These are my PBEsol results from the unnamed code for 15 crystals that contain indium, listing the effective hole mass, density, transverse speed of sound and shear modulus of each.

| crystal | hole mass (mₑ) | density (g/cm³) | transverse speed of sound (km/s) | shear modulus (GPa) |
|---|---|---|---|---|
| NaInS2 (Pna2_1) | 0.733 | 3.141 | 1.8 | 10 |
| Al3Ga2InP6 (Pm) | 0.297 | 3.417 | 3.6 | 45 |
| Al2GaIn2P5 (R3m) | 0.244 | 3.787 | 3.2 | 40 |
| Al5InAs6 (Pmm2) | 0.375 | 4.096 | 3.0 | 37 |
| GaInP2 (P3m1) | 0.191 | 4.509 | 2.9 | 39 |
| Na2In3AgS6 (C2/m) | 0.460 | 4.754 | 2.5 | 30 |
| AlGaInAs3 (Cm) | 0.093 | 4.947 | 2.7 | 36 |
| Al2In3As5 (Imm2) | 0.082 | 4.966 | 2.5 | 31 |
| Ga4In2As3P3 (P1) | 0.103 | 4.971 | 2.8 | 40 |
| InAg2BS4 (I-4) | 0.708 | 4.976 | 2.0 | 20 |
| In4Se5S (P1) | 0.354 | 5.274 | 1.6 | 13 |
| Al2Ga3InAsN5 (P3) | 0.693 | 5.513 | 3.8 | 81 |
| In2TeS (Pmn2_1) | 0.467 | 5.888 | 1.7 | 17 |
| AlGa2In2N5 (I-4m2) | 0.263 | 6.099 | 3.6 | 80 |
| GaInTe5 (I-4) | 0.294 | 6.157 | 1.7 | 17 |

As a rough trend, the entries with a higher transverse speed of sound also have a higher shear modulus. It doesn't hold for every pair. For Al5InAs6 I get a transverse speed of sound of 3.0 km/s and a shear modulus of 37 GPa, for Ga4In2As3P3 a transverse speed of sound of 2.8 km/s and a shear modulus of 40 GPa, so Al5InAs6 has the higher transverse speed of sound but its shear modulus is lower. The 7 crystals that contain aluminium have a mean shear modulus of 50 GPa, the others one of 23 GPa.